### Debye temperature and bulk modulus of crystals that contain zinc

This table covers 11 crystals that contain zinc. Their Debye temperature and bulk modulus were calculated with PET-OMAD-S using UPET. Mean atomic masses in the table come directly from the formulas, not from the calculations.

| crystal | elastic Debye temperature (K) | mean atomic mass (u) | bulk modulus (GPa) |
|---|---|---|---|
| TiZnIr2 (P4/mmm) | 305 | 124.4 | 229.6 |
| ZnRu2Si (P4/mmm) | 448 | 73.9 | 211.6 |
| Zn2Pd3 (I4/mmm) | 304 | 90.0 | 162.3 |
| Zn4C3 (R-3m) | 287 | 42.5 | 130.2 |
| ZnCu3S4 (P-43m) | 242 | 48.0 | 87.6 |
| Zn5Hg3S8 (Pm) | 248 | 74.1 | 68.0 |
| BaZn2Si2 (I4/mmm) | 350 | 64.9 | 66.3 |
| Zn3HgSe2S2 (P3m1) | 245 | 77.3 | 63.5 |
| ZnBeCdTe3 (P3m1) | 208 | 94.9 | 47.0 |
| ZnInBiTe (R3m) | 168 | 129.2 | 38.1 |
| Zn2CdHgP2BrCl (Cm) | 186 | 77.6 | 34.7 |

In this set the Debye temperature is highest for ZnRu2Si (448 K) and lowest for ZnInBiTe (168 K). Crystals with a higher bulk modulus tend to have a higher Debye temperature as well. Zn4C3 runs against this tendency: its bulk modulus of 130.2 GPa is higher than that of BaZn2Si2 (66.3 GPa), yet its Debye temperature, 287 K, is lower than the 350 K of BaZn2Si2.